**Calculated values of change in volume per atom and distance to the site's neighbours for bismuth-doped crystals**

Calculations with SevenNet-0+D3(BJ) in SevenNet yield the change in volume per atom and distance to the site's neighbours for 13 bismuth-doped crystals. These values make up the table.

| crystal | crystal structure | defect | change in volume (%) | mean distance to neighbours (Å) |
|---|---|---|---|---|
| Ga4TeSeS2 | P3m1 | Bi-doped, cell of 32 atoms | −0.595 | 2.7767 |
| Ga3InTeSe3 | P3m1 | Bi-doped, cell of 32 atoms | −0.592 | 2.9307 |
| As2Te3 | R-3m | Bi-doped, cell of 35 atoms | 0.172 | 3.0235 |
| Mo4Te3Se2S3 | P3m1 | Bi-doped, cell of 36 atoms | 0.259 | 2.7658 |
| Ga2TeSe | P-6m2 | Bi-doped, cell of 32 atoms | 0.664 | 2.7208 |
| Ga3InTe4 | P3m1 | Bi-doped, cell of 32 atoms | 0.880 | 2.8654 |
| TiSnSe4 | P3m1 | Bi-doped, cell of 24 atoms | 1.074 | 2.8205 |
| SnSe2 | CdI2 type | Bi-doped, cell of 27 atoms | 1.174 | 2.8994 |
| ZrHfS4 | C2/m | Bi-doped, cell of 36 atoms | 1.613 | 2.7349 |
| Hf3Se2S4 | Cm | Bi-doped, cell of 27 atoms | 4.435 | 3.0209 |
| Mg2SiGeN4 | Pc | Bi-doped, cell of 32 atoms | 4.920 | 2.1629 |
| ZrHfSe3S | P3m1 | Bi-doped, cell of 24 atoms | 5.055 | 2.9880 |
| SiGe3O8 | Cmmm | Bi-doped, cell of 24 atoms | 6.827 | 2.1257 |

Of all crystals in the table, Bi-doped SiGe3O8 has the largest change in volume per atom, at 6.827 %. The smallest change in volume per atom belongs to Bi-doped Ga4TeSeS2, at −0.595 %. No clear trend links the distance to the site's neighbours to the change in volume per atom here. For the 6 crystals that contain tellurium, the mean change in volume per atom is 0.131 %. It is 3.585 % for all other crystals.